## Distance to the site's neighbours, maximum gap near the Fermi level and change in volume per atom in point defects in crystals that contain oxygen

The table lists distance to the site's neighbours, maximum gap near the Fermi level and change in volume per atom for 11 point defects in crystals that contain oxygen. All values were calculated with PBEsol in SIESTA 5.4.2.

| crystal | crystal structure | defect | mean distance to neighbours (Å) | max. gap near the Fermi level (eV) | change in volume (%) |
|---|---|---|---|---|---|
| TiSiO4 | Cmmm | 25% Al | 1.92 | 1.25 | 1.6 |
| CaWO4 | I4_1/a | Ti-doped, cell of 24 atoms | 1.85 | 3.24 | -2.4 |
| HfSi3O8 | P2/m | 6.25% N | 1.96 | 1.12 | 0.6 |
| Ba2SrZr3O9 | P4/mmm | La-doped, cell of 30 atoms | 2.88 | 3.17 | -0.4 |
| BaSrHf2O6 | Cmmm | 8.33% N | 2.13 | 2.50 | 1.1 |
| BaWO4 | I4_1/a | Ca-doped, cell of 24 atoms | 2.57 | 4.34 | -5.6 |
| Sr3SiO | Pnma | 12.5% P | 2.78 | 0.42 | 4.4 |
| Na3BrO | Pm-3m | 25% S | 3.14 | 2.22 | -1.5 |
| Li2NbBiO6 | R-3 | Ti-doped, cell of 40 atoms | 1.96 | 1.02 | -0.6 |
| In2O3 | R-3c | 25% Sn | 2.19 | 0.30 | 2.5 |
| Ba2LaNbO6 | C2/m | F-doped, cell of 30 atoms | 2.26 | 3.22 | 0.7 |

Look at change in volume per atom and maximum gap near the Fermi level side by side. A larger change in volume per atom usually comes with a smaller maximum gap near the Fermi level. BaSrHf2O6 with 8.33% N goes against this. Its change in volume per atom is larger than that of Ti-doped Li2NbBiO6, 1.1 % against -0.6 %. Yet its maximum gap near the Fermi level is larger: 2.50 eV against 1.02 eV. At the top of the range is Sr3SiO with 12.5% P, with the largest change in volume per atom: 4.4 %. At the bottom is Ca-doped BaWO4, with -5.6 %. Of the crystals listed, 3 contain silicon. On average their change in volume per atom is 2.2 %, against -0.8 % for the rest.